We calculated the volume per atom and density of 11 crystals that contain calcium at the PET-OMAD-S level with UPET. The values are listed in the table below. The mean atomic mass is fixed by the chemical formula and is therefore not a result of the calculations.

```
crystal,mean atomic mass (u),volume per atom (Å³),density (g/cm³)
CaZrIr4 (F-43m),150.0,16.9,14.78
CaAu2Si2 (I4/mmm),98.0,18.5,8.81
CaHfTa2O8 (P2),59.0,12.2,8.01
CaInAs (R3m),76.6,26.6,4.77
Ca2ZnCdS4 (P4/mmm),48.3,20.3,3.95
CaSiAs2 (I-42d),54.5,23.6,3.84
CaAl2Ge2 (P-3m1),47.9,21.2,3.76
CaF2 (P-62m),26.0,12.0,3.60
Ca3La (Cu3Au type),64.8,39.4,2.73
Ba2NaCa4LiN2 (Amm2),49.3,32.4,2.53
Ca2MgC3N6 (C2/m),18.7,13.0,2.39
```

- The values of density span the interval between 2.39 g/cm³, for Ca2MgC3N6, and 14.78 g/cm³, for CaZrIr4.
- As a rule, though not in every case, the density is higher for crystals whose mean atomic mass is higher.
- Ca3La and Ca2ZnCdS4 provide a counterexample. The mean atomic mass of Ca3La is higher (64.8 u against 48.3 u), but the density of Ca3La is lower (2.73 g/cm³ against 3.95 g/cm³).
- That Ca3La is less dense than Ca2ZnCdS4 in spite of its heavier atoms is explained by the room these atoms occupy: the volume per atom of Ca3La is 39.4 Å³, against 20.3 Å³. With density defined as mean atomic mass over volume per atom, this is sufficient to reverse the order.